# Computed density of states near the Fermi level, work function and net spin moment per atom of selected films that contain vanadium

The table below gives the density of states near the Fermi level, work function and net spin moment per atom of 14 films that contain vanadium. All values were calculated with r2SCAN in VASP 6.6.1. All structures come from a preceding relaxation carried out with PBEsol.

| crystal | crystal structure | film | DOS within 0.2 eV of the Fermi level (states/eV per atom) | work function (eV) | net moment per atom (μB) |
|---|---|---|---|---|---|
| TaVN2(11-20) | P-6m2 | 8.5 Å | 0.15 | 4.1 | 0.172 |
| Ti8V4C3O3(110) | – | 7 Å, V at the surface | 0.52 | 3.3 | 0.445 |
| VAlO3(0001) | R-3 | 18.2 Å | 0.41 | 3.5 | 0.400 |
| VO2(001) | P4_2/mnm | 7.0 Å | 0.33 | 5.1 | 0.200 |
| TiVO4(100) | P-42_1m | 4.6 Å | 0.25 | 5.5 | 0.167 |
| Ta2VN3(10-10) | – | 8 Å, V at the surface | 0.36 | 3.2 | 0.313 |
| NbVO4(010) | Pmma | 7.8 Å | 0.34 | 4.2 | 0.333 |
| Ti2V2CN(100) | C2/m | 10.2 Å | 0.58 | 3.7 | 0.116 |
| TiVSi4(110) | F222 | 6.0 Å | 0.46 | 4.3 | 0.232 |
| NbVN2(100) | Imm2 | 7.1 Å | 0.17 | 4.0 | 0.199 |
| VAl3(100) | I4/mmm | 3.7 Å | 0.60 | 4.5 | 0.455 |
| V5Se2O8(100) | – | 11 Å, Se at the surface | 0.36 | 5.4 | 0.381 |
| Zr2VCN2(010) | Imm2 | 6.7 Å | 0.22 | 2.9 | 0.095 |
| VRh2Sn(100) | I4/mmm | 6.0 Å | 0.85 | 4.4 | 0.451 |

No crystal in the table exceeds the net spin moment per atom of VAl3(100), which is 0.455 μB, and none falls below that of Zr2VCN2(010), which is 0.095 μB. If one sorts the crystals by density of states near the Fermi level, the net spin moment per atom mostly increases along with it: a higher density of states near the Fermi level tends to come with a larger net spin moment per atom. One exception is Ti2V2CN(100). Its density of states near the Fermi level is higher than that of NbVO4(010) (0.58 states/eV per atom against 0.34 states/eV per atom), and still its net spin moment per atom, at 0.116 μB, is smaller than that of NbVO4(010), at 0.333 μB. Averaged over the 5 crystals that contain nitrogen, the net spin moment per atom is 0.179 μB. The remaining crystals give a mean of 0.340 μB.